This table reports calculated mean nearest-neighbour distance and ionisation energy for 7 sheets that contain sulfur. The calculations used RPBE in GPAW.

```
crystal	mean nearest-neighbour distance (Å)	ionisation energy (eV)
MnBi2S4	2.710	5.64
TiS2	2.449	5.83
MoS2	2.425	5.84
Hf2SeS3	2.593	6.06
GaS	2.394	6.15
HfPtS4	2.470	6.16
Hf3SeS5	2.588	6.25
```

In this set, mean nearest-neighbour distance and ionisation energy do not appear to be related in any clear way. The ionisation energy ranges from 5.64 eV for MnBi2S4 to 6.25 eV for Hf3SeS5.